## Crystals that contain zinc and their isotopically pure lattice thermal conductivity at 300 K and elastic constant C44

The table below lists isotopically pure lattice thermal conductivity at 300 K and elastic constant C44 for 7 crystals that contain zinc. All values were calculated with PET-OMAD-S in UPET 0.3.1.

| crystal | structure | lattice thermal conductivity at 300 K, single isotopes (W/(m K)) | C44 (GPa) |
|---|---|---|---|
| Mg3ZnSi2O8 | R-3m | 13 | 92.45 |
| ZnO | rock salt | 7 | 90.15 |
| Ba2ZnWO6 | Fm-3m | 4 | 79.42 |
| Mg3ZnSn2O8 | R-3m | 17 | 73.06 |
| Zn2GaIn3O8 | R-3m | 13 | 59.49 |
| Zn2AlAgSe4 | I-42m | 4 | 32.46 |
| Ca2ZnN2 | I4/mmm | 9 | 25.33 |

In this set, the isotopically pure lattice thermal conductivity at 300 K doesn't follow the elastic constant C44 in any clear direction. The highest elastic constant C44 belongs to Mg3ZnSi2O8, with 92.45 GPa. The lowest belongs to Ca2ZnN2, with 25.33 GPa.